I calculated the lattice parameter a and lattice parameter b of 10 crystals of space group Pc that contain nitrogen with PBEsol, using Quantum ESPRESSO, and put the results in the table below. I didn't compute the mean atomic mass. It is simply worked out from the formula.

| crystal | a (Å) | mean atomic mass (u) | b (Å) |
|---|---|---|---|
| AlGaIn2N4 | 5.7181 | 47.80 | 6.685 |
| ScIn3N4 | 5.6177 | 55.68 | 7.035 |
| GaIn3N4 | 5.5751 | 58.78 | 6.901 |
| AlIn3N4 | 5.5378 | 53.43 | 6.859 |
| Zn2GeSnN4 | 5.3337 | 47.27 | 6.581 |
| Zn2SiGeN4 | 5.1095 | 35.94 | 6.331 |
| Mg2SiGeN4 | 5.0881 | 25.67 | 5.389 |
| ZrWN2O2 | 5.0273 | 55.85 | 5.051 |
| MgZnSi2N4 | 5.0141 | 25.24 | 5.255 |
| HfWN2O2 | 5.0043 | 70.39 | 5.038 |

The lattice parameter b and the lattice parameter a follow each other fairly well: a larger lattice parameter b mostly means a larger lattice parameter a, with some exceptions. It doesn't hold for every pair. For GaIn3N4 I get a lattice parameter b of 6.901 Å and a lattice parameter a of 5.5751 Å, for AlGaIn2N4 a lattice parameter b of 6.685 Å and a lattice parameter a of 5.7181 Å, so GaIn3N4 has the larger lattice parameter b but its lattice parameter a is smaller. The mean lattice parameter a is 5.6122 Å among the 4 crystals that contain indium, against 5.0962 Å among those that don't. I get the largest lattice parameter a for AlGaIn2N4, 5.7181 Å, and the smallest lattice parameter a for HfWN2O2, 5.0043 Å.